## Crystals that contain hafnium and their calculated mean nearest-neighbour distance and Young's modulus

Below are the mean nearest-neighbour distance and Young's modulus of 6 crystals that contain hafnium. All values were calculated at the r2SCAN+rVV10 level with VASP 6.6.1.

```
crystal	structure	mean nearest-neighbour distance (Å)	Young's modulus (GPa)
ZrHfSn2Se4S4	C2/m	2.6079	48.8
HfSnSe2S2	P2/m	2.6035	50.0
HfSnSe4	P-3m1	2.6894	52.1
Hf4TeSe6S	P3m1	2.6340	55.8
Hf2Se3S	P3m1	2.6232	61.8
HfAg3	Cu3Au type	2.9574	76.3
```

Crystals with a higher Young's modulus tend to have a larger mean nearest-neighbour distance as well, although the trend is not strict. Compare Hf2Se3S with HfSnSe4. The Young's modulus is 61.8 GPa for Hf2Se3S and 52.1 GPa for HfSnSe4, so it is higher for Hf2Se3S, yet the mean nearest-neighbour distance of Hf2Se3S, 2.6232 Å, is smaller than the 2.6894 Å of HfSnSe4.